### Worked example on crystals of space group P4/mmm that contain oxygen: density of states near the Fermi level and maximum atomic spin moment

Using GPAW with PBEsol, the density of states near the Fermi level and maximum atomic spin moment were calculated for each of 9 crystals of space group P4/mmm that contain oxygen, and the table records the results. The calculations said nothing about whether every one of these crystals can be synthesised. Some are known only as predictions.

\begin{tabular}{lrr}
\hline
crystal & DOS within 0.2 eV of the Fermi level (states/eV per atom) & max. spin moment of an atom (μB) \\
\hline
SrFeCO2 & 0.36 & 2.01 \\
ScFe2BiO6 & 0.56 & 2.28 \\
Mg2VFeO6 & 0.26 & 2.22 \\
Sr2RuBiO6 & 0.34 & 1.40 \\
Sr2NbFeO6 & 0.28 & 2.85 \\
Sr2MnFeO6 & 0.27 & 2.82 \\
Sr2FeNiO6 & 0.56 & 2.62 \\
Na5NiSO2 & 0.61 & 0.80 \\
Sr2FeRuO6 & 0.45 & 3.10 \\
\hline
\end{tabular}

Knowing the density of states near the Fermi level of a crystal in this set did not tell us much about its maximum atomic spin moment. At one end of the range stood Na5NiSO2, with a density of states near the Fermi level of 0.61 states/eV per atom, the highest density of states near the Fermi level in the table. At the other end stood Mg2VFeO6, with 0.26 states/eV per atom.